Crystals that contain antimony: minimum direct gaps

We calculated the minimum direct gaps for 8 crystals that contain antimony, using PBE+rVV10L in VASP 6.6.1, and collected the results in the table that follows. All crystal structures had been relaxed with PBEsol before these calculations were run. The mean atomic mass is just the formula worked out, not something the calculations produce.

\begin{tabular}{lrr}
\hline
crystal & mean atomic mass (u) & minimum direct gap (eV) \\
\hline
SbO2 (C2/c) & 51.3 & 2.341 \\
Li3SbO4 (I4/mmm) & 25.8 & 2.335 \\
CoSbO4 (Imma) & 40.8 & 1.107 \\
Al2SbP (P-4m2) & 51.7 & 0.573 \\
InAlSb2 (F-43m) & 96.3 & 0.538 \\
AlGa2SbAs2 (Imm2) & 73.0 & 0.420 \\
Sb4N3F3 (C2/m) & 58.6 & 0.297 \\
BaCdSbF (P4/nmm) & 97.6 & 0.263 \\
\hline
\end{tabular}

SbO2 comes out with the largest minimum direct gap in the table, 2.341 eV, while BaCdSbF has the smallest, 0.263 eV. On the whole, the larger the minimum direct gap, the lower the mean atomic mass, as a rule rather than without fail. The tendency does not hold for every pair. InAlSb2 has the larger minimum direct gap (0.538 eV against 0.297 eV for Sb4N3F3), yet its mean atomic mass of 96.3 u is higher than that of Sb4N3F3, at 58.6 u. Averaged over the 3 crystals that contain oxygen, the minimum direct gap is 1.928 eV. For the remaining ones it is 0.418 eV.